## Computed work function and density of states near the Fermi level for films that contain gallium

Each of the 12 films that contain gallium in the table was calculated with PBE using GPAW, and the columns give their work function and density of states near the Fermi level.

| crystal | crystal structure | film | work function (eV) | DOS within 0.2 eV of the Fermi level (states/eV per atom) |
|---|---|---|---|---|
| Li5Ga6Ru5Ge4(110) | – | 11 Å, Ge at the surface | 4.24 | 0.547 |
| Ga2Au(111) | antifluorite | 14.3 Å | 4.20 | 0.397 |
| BeAlGaNi3(010) | – | 12 Å, Ga at the surface | 4.63 | 0.523 |
| AlGaCd(001) | – | 9 Å, Cd at the surface | 3.82 | 0.360 |
| GaCo2Sn(110) | P4/mmm | 8.6 Å | 4.51 | 0.755 |
| Al2Ga(001) | Immm | 17.4 Å | 4.19 | 0.463 |
| GaFe3(111) | Cu3Au type | 4.2 Å | 4.77 | 1.146 |
| Y3Ga4Si2(11-20) | – | 13 Å, Si at the surface | 4.07 | 0.476 |
| Ta6Ga7In2(100) | – | 10 Å, In at the surface | 4.08 | 0.570 |
| Ti5Al9Ga6(100) | – | 10 Å, Ga at the surface | 4.31 | 0.718 |
| Al2GaNi3(11-20) | – | 8 Å, Ga at the surface | 4.42 | 0.608 |
| Li3Ga2(0001) | R-3m | 4.6 Å | 2.79 | 0.520 |

On the whole, the work function is larger where the density of states near the Fermi level is higher. The trend does not hold for Ti5Al9Ga6(100) and BeAlGaNi3(010). With 0.718 states/eV per atom, Ti5Al9Ga6(100) has the higher density of states near the Fermi level (against 0.523 states/eV per atom for BeAlGaNi3(010)), but its work function is smaller: 4.31 eV against 4.63 eV. A further exception is found for Li3Ga2(0001) and Ga2Au(111). The density of states near the Fermi level of Li3Ga2(0001) is higher (0.520 states/eV per atom against 0.397 states/eV per atom), yet its work function is smaller (2.79 eV against 4.20 eV). Although the density of states near the Fermi level is almost equal for BeAlGaNi3(010) (0.523 states/eV per atom) and Li3Ga2(0001) (0.520 states/eV per atom), the work function differs markedly, 4.63 eV against 2.79 eV. The work function ranges from 2.79 eV for Li3Ga2(0001) to 4.77 eV for GaFe3(111).